**Calculated band gaps of crystals of space group R3m**

For 8 crystals of space group R3m, we report the band gaps as obtained from calculations with PBE+U, run in VASP. The geometries come from an earlier relaxation with PBE and were kept as they were for the present calculations. The column with the mean atomic mass is taken from the formula of each crystal rather than from the calculations.

```
crystal,band gap (eV),mean atomic mass (u)
Y2Ni2BiSb,0.0,104.3
Zr2FeRuSe2,0.0,82.9
Zr2Fe2AsI,0.7,82.7
CuAgBr2,1.2,82.8
Li2Zn2AsP,1.2,41.8
Zn2Cd3S5,1.3,62.8
Mg2Cd3S5,1.6,54.6
Be2Cd3S5,1.6,51.6
```

Looking at the band gap and the mean atomic mass side by side, one tends to fall as the other rises: a larger band gap mostly comes with a lower mean atomic mass. Set against Li2Zn2AsP, Mg2Cd3S5 breaks the pattern: with 1.6 eV its band gap is larger than the 1.2 eV of Li2Zn2AsP, but with 54.6 u its mean atomic mass is higher than the 41.8 u of Li2Zn2AsP.